The density and volume per atom of crystals that contain aluminium

What follows is a table of 9 crystals that contain aluminium, each given with its density and volume per atom. None of these figures was measured: they come from calculations with SevenNet-l3i5+D3(BJ), carried out in SevenNet.

| crystal | structure | density (g/cm³) | volume per atom (Å³) |
|---|---|---|---|
| YAlO3 | R-3c | 5.34 | 10.20 |
| ZrAl2PbO6 | R32 | 7.12 | 10.46 |
| LaAlO3 | I4/mcm | 6.52 | 10.90 |
| TaAlO4 | C2/m | 6.31 | 11.93 |
| RbHf2AlSO5 | Pmmm | 5.94 | 16.27 |
| LuAlGa2S6 | R3 | 4.66 | 19.03 |
| Al2GaP3 | Imm2 | 2.97 | 20.18 |
| Cs3AlF6 | Fm-3m | 4.40 | 20.35 |
| AlGaIn2P4 | P1 | 4.10 | 22.78 |

Where the density is higher, the volume per atom is generally smaller. One departure from the rule concerns LaAlO3 and YAlO3. Although LaAlO3 has the higher density (6.52 g/cm³, compared with 5.34 g/cm³), its volume per atom of 10.90 Å³ is larger than the 10.20 Å³ of YAlO3. With a mean atomic mass of 42.8 u, against 32.8 u for YAlO3, the atoms of LaAlO3 are heavy enough to make it the denser of the two, even though its volume per atom is larger.